Formation energy, lattice parameter c and mean nearest-neighbour distance for a set of crystals of space group Ccce

This table holds calculated formation energy, lattice parameter c and mean nearest-neighbour distance for 12 crystals of space group Ccce. The calculations used PBEsol and were run in VASP 6.6.1.

```
crystal,formation energy (eV/atom),c (Å),mean nearest-neighbour distance (Å)
PdSi4,-0.0981,5.58,2.440
PdSn4,-0.2972,6.41,2.779
Ga4Ag,0.0220,5.57,2.614
Al4Pt,-0.3703,5.53,2.537
ZnAl4,0.1340,5.52,2.530
PtPb4,-0.1193,6.67,2.881
PtSi4,-0.2566,5.56,2.444
CuSb4,0.1266,6.45,2.676
ZnPb4,0.0886,6.87,2.916
AuSi4,0.1718,5.64,2.451
AgPb4,0.0555,6.79,2.933
La2WO6,-3.0830,5.73,2.050
```

Crystals with a larger lattice parameter c mostly have a larger mean nearest-neighbour distance as well. La2WO6 and Al4Pt go against this tendency. La2WO6 has the larger lattice parameter c of the two (5.73 Å against 5.53 Å). Yet its mean nearest-neighbour distance is smaller: 2.050 Å against 2.537 Å. AgPb4 has the largest mean nearest-neighbour distance in the table, at 2.933 Å. La2WO6 has the smallest, at 2.050 Å.